The table lists the band gaps of 13 crystals that contain tellurium, which we calculate with HSE06 in the unnamed plane-wave code. We take the crystal structures as relaxed with PBEsol and do not relax them again. We derive the mean atomic mass from the formula, not from the calculations.

| crystal | band gap (eV) | mean atomic mass (u) |
|---|---|---|
| CdTe (rock salt) | 0.000 | 120 |
| CdTe (zinc blende) | 1.621 | 120 |
| RhTe (NiAs type) | 0.000 | 115 |
| PdTeSe (P2_13) | 0.000 | 104 |
| Ga2GeTe4 (I-4m2) | 0.000 | 103 |
| Zn3CdTe4 (P-43m) | 2.091 | 102 |
| ZnTe (R3m) | 2.392 | 96 |
| ZnCoTe2 (P-4m2) | 2.144 | 95 |
| FeTe (rock salt) | 0.000 | 92 |
| MnTe (NiAs type) | 0.000 | 91 |
| KNaGa2Te4 (I422) | 1.055 | 89 |
| ScZn2Te3Cl (P-6m2) | 0.574 | 85 |
| Y2BeAs2Te (P-6m2) | 1.403 | 77 |

A mean atomic mass of 103 u for Ga2GeTe4 and 102 u for Zn3CdTe4 puts the two close together, but the band gap sets them apart: 0.000 eV against 2.091 eV. Across the table, the mean atomic mass gives no clear guide to the band gap.